None of the numbers in this table were measured. They are the change in volume per atom, distance to the site's neighbours and maximum gap near the Fermi level of 11 tungsten-doped crystals, computed with r2SCAN in the unnamed code.

| crystal | crystal structure | defect | change in volume (%) | mean distance to neighbours (Å) | max. gap near the Fermi level (eV) |
|---|---|---|---|---|---|
| ScVO4 | I4_1/amd | W-doped, cell of 36 atoms | 1.83 | 1.77 | 3.1 |
| YVO4 | I4_1/a | W-doped, cell of 24 atoms | 1.22 | 1.79 | 2.9 |
| ZrO2 | P2_1/c | W-doped, cell of 24 atoms | -1.19 | 2.11 | 2.5 |
| Sr2TiO4 | I4/mmm | W-doped, cell of 63 atoms | 0.70 | 1.94 | 2.4 |
| BiVO4 | I4_1/a | W-doped, cell of 24 atoms | 2.48 | 1.82 | 2.2 |
| PbSb2O6 | P-31m | W-doped, cell of 54 atoms | -0.17 | 1.97 | 1.9 |
| ZnS | P6_3mc | W-doped, cell of 48 atoms | 0.33 | 2.34 | 1.8 |
| LiNbO2 | P6_3/mmc | W-doped, cell of 32 atoms | -0.52 | 2.11 | 1.7 |
| ZnTe | zinc blende | W-doped, cell of 32 atoms | 0.30 | 2.64 | 1.2 |
| Nb2Cu3O8 | P-1 | W-doped, cell of 26 atoms | -0.39 | 1.95 | 1.0 |
| GaSb | zinc blende | W-doped, cell of 32 atoms | 0.32 | 2.63 | 0.3 |

The distance to the site's neighbours and the maximum gap near the Fermi level are broadly linked in an inverse way, in that crystals with a larger distance to the site's neighbours mostly show a smaller maximum gap near the Fermi level. Compare W-doped ZnS and W-doped Nb2Cu3O8: the distance to the site's neighbours is larger for W-doped ZnS (2.34 Å, against 1.95 Å), while the maximum gap near the Fermi level is larger (1.8 eV, against 1.0 eV). Likewise, when W-doped ZrO2 is compared with W-doped BiVO4, the distance to the site's neighbours is larger for W-doped ZrO2 (2.11 Å, against 1.82 Å for W-doped BiVO4), but the maximum gap near the Fermi level of W-doped ZrO2 is larger than that of W-doped BiVO4, with 2.5 eV against 2.2 eV. If we separate the 3 crystals that contain vanadium from the rest, the mean maximum gap near the Fermi level comes to 2.7 eV for that group and 1.6 eV for the others.